**A comparison of formation energy and band gap across crystals that contain chlorine**

Calculations with PBE+D3(BJ), performed in CP2K 2026.2, provide the formation energy and band gap of the 11 crystals that contain chlorine gathered in the following table. The column for mean atomic mass is derived from the chemical formula rather than from the calculations.

```
crystal           formation energy (eV/atom)  mean atomic mass (u)  band gap (eV)
BiTeCl (P6_3mc)                      -0.6358                   124          1.095
InAuPCl (Pmn2_1)                     -0.2126                    95          0.000
AuBiCl4 (Cmmm)                       -0.6658                    91          0.798
BaCl2 (Pnma)                         -2.7965                    69          5.326
AlAgBr2Cl2 (Cm)                      -1.1263                    61          2.340
CdSCl (P2_1/m)                       -0.7672                    60          0.000
ZnSCl (P2_1/m)                       -0.7784                    44          0.000
Mg2ZnCl6 (C2/m)                      -1.7122                    36          4.566
MgB2Cl8 (P-3m1)                      -1.0735                    30          3.292
NaBCl4 (Cmcm)                        -1.3803                    29          5.378
NaMgHCl2 (P2/m)                      -1.3694                    24          4.328
```

Averaged over the 3 crystals that contain magnesium, the band gap is 4.062 eV, while the remaining crystals average 1.867 eV. In most cases, a crystal with a higher formation energy than another has a smaller band gap. Among the departures from this tendency is BiTeCl. Its formation energy of -0.6358 eV/atom exceeds the -0.7784 eV/atom of ZnSCl, whereas its band gap (1.095 eV) is larger than the 0.000 eV found for ZnSCl.